## Calculated values of band gaps for crystals that contain selenium

For 9 crystals that contain selenium, the band gaps were calculated with WC using FLEUR. The results are given in the table below. Before the properties were calculated, each structure had been relaxed at the PBE level. Unlike the other columns, the mean atomic mass was derived from the chemical formula rather than from the calculations.

| crystal | mean atomic mass (u) | band gap (eV) |
|---|---|---|
| SnPb3Se2S2 (Pmmm) | 120.30 | 0.000 |
| Cd5Te4Se (C2/m) | 115.14 | 0.000 |
| PtMoSe4 (Cmmm) | 101.15 | 0.000 |
| NiPdTeSe (P3m1) | 92.92 | 0.000 |
| Cd2SeS (Pmn2_1) | 83.96 | 0.507 |
| MnSe (R-3m) | 66.95 | 0.531 |
| In2CdTe2Se2 (C2) | 107.88 | 0.619 |
| Mg3Cd3Se5S (P3m1) | 69.76 | 0.986 |
| MgCdSeS (P3m1) | 61.94 | 1.229 |

Averaged over the 5 crystals that contain cadmium, the band gap was 0.668 eV, whereas the average over the rest was 0.133 eV. Crystals with a higher mean atomic mass generally had a smaller band gap, although the trend was not strict. For In2CdTe2Se2 and NiPdTeSe, the relation was reversed: In2CdTe2Se2 had the higher mean atomic mass (107.88 u, compared with 92.92 u), yet its band gap (0.619 eV) was larger than that of NiPdTeSe (0.000 eV).

As is usual for WC, the calculated band gaps were expected to be smaller than measured ones.